# Effective hole mass, mean nearest-neighbour distance and effective electron mass for a set of crystals that contain sodium

The effective hole mass, mean nearest-neighbour distance and effective electron mass listed here for 11 crystals that contain sodium are calculated values (r2SCAN+D3(BJ), VASP 6.6.1).

| crystal | hole mass (mₑ) | mean nearest-neighbour distance (Å) | electron mass (mₑ) |
|---|---|---|---|
| NaLiC2 (Imm2) | 2.071 | 1.8202 | 0.8 |
| Na2CaH2Cl2 (P4/mmm) | 1.145 | 2.5148 | 0.6 |
| Na2La2BiCl5 (I4/mmm) | 0.209 | 2.8934 | 0.2 |
| NaSbP2Se6 (C2) | 1.050 | 2.3320 | 0.7 |
| Na2CdCl2F2 (P4/mmm) | 1.145 | 2.4724 | 0.5 |
| K3NaSe2O6 (P-3) | 2.127 | 2.0244 | 1.3 |
| NaLiSi4N6 (Cm) | 2.217 | 1.7890 | 0.5 |
| NaSrIn3P4 (P-43m) | 0.297 | 2.6412 | 0.1 |
| K3NaTeSeO6 (P3) | 2.002 | 2.0725 | 1.3 |
| Na4SrTe2F2 (P4/mmm) | 1.017 | 2.6109 | 0.4 |
| Na2Te (antifluorite) | 0.727 | 3.1195 | 0.2 |

On the whole, the mean nearest-neighbour distance is smaller for crystals whose effective hole mass is larger. Not every pair fits. Although the effective hole mass of Na2CaH2Cl2 is larger than that of NaSbP2Se6 (1.145 mₑ, 1.050 mₑ), its mean nearest-neighbour distance, 2.5148 Å, is larger than the 2.3320 Å of NaSbP2Se6. Such calculations cannot tell whether all of these crystals can be prepared. Some of them are known only on paper.